Computed distance to the site's neighbours and density of states near the Fermi level of point defects in crystals that contain rhenium

Below are distance to the site's neighbours and density of states near the Fermi level of 8 point defects in crystals that contain rhenium. They come from PBEsol calculations run in Quantum ESPRESSO.

```json
[
  {"crystal": "Re", "crystal structure": "hcp", "defect": "Mo-doped, cell of 36 atoms", "mean distance to neighbours (Å)": 2.758, "DOS within 0.4 eV of the Fermi level (states/eV per atom)": 0.847},
  {"crystal": "HfReSi", "crystal structure": "P-62m", "defect": "11.1% Ga", "mean distance to neighbours (Å)": 2.696, "DOS within 0.4 eV of the Fermi level (states/eV per atom)": 0.369},
  {"crystal": "RuRe2B2", "crystal structure": "P4/mbm", "defect": "12.5% W", "mean distance to neighbours (Å)": 2.639, "DOS within 0.4 eV of the Fermi level (states/eV per atom)": 0.575},
  {"crystal": "ReB2", "crystal structure": "P6_3/mmc", "defect": "12.5% Mo", "mean distance to neighbours (Å)": 2.254, "DOS within 0.4 eV of the Fermi level (states/eV per atom)": 0.231},
  {"crystal": "CsGaRe2O6", "crystal structure": "P4/mmm", "defect": "Sb-doped, cell of 30 atoms", "mean distance to neighbours (Å)": 2.225, "DOS within 0.4 eV of the Fermi level (states/eV per atom)": 0.389},
  {"crystal": "Ti2ReB2", "crystal structure": "P4/mbm", "defect": "25% F", "mean distance to neighbours (Å)": 1.993, "DOS within 0.4 eV of the Fermi level (states/eV per atom)": 0.308},
  {"crystal": "ReO3", "crystal structure": "ReO3 type", "defect": "25% Ta", "mean distance to neighbours (Å)": 1.948, "DOS within 0.4 eV of the Fermi level (states/eV per atom)": 0.189},
  {"crystal": "Sr2VReO6", "crystal structure": "Fm-3m", "defect": "16.7% N", "mean distance to neighbours (Å)": 1.854, "DOS within 0.4 eV of the Fermi level (states/eV per atom)": 0.342}
]
```

Of all entries, Mo-doped Re has the largest distance to the site's neighbours (2.758 Å). Sr2VReO6 with 16.7% N has the smallest (1.854 Å). On the whole, the density of states near the Fermi level follows the distance to the site's neighbours upward. One exception involves ReB2 with 12.5% Mo and Sr2VReO6 with 16.7% N. Of the two, ReB2 with 12.5% Mo has the larger distance to the site's neighbours, 2.254 Å to 1.854 Å. Its density of states near the Fermi level, at 0.231 states/eV per atom, is lower than the 0.342 states/eV per atom of Sr2VReO6 with 16.7% N. Averaged over the 3 crystals that contain oxygen, the distance to the site's neighbours is 2.009 Å. The remaining crystals give 2.468 Å.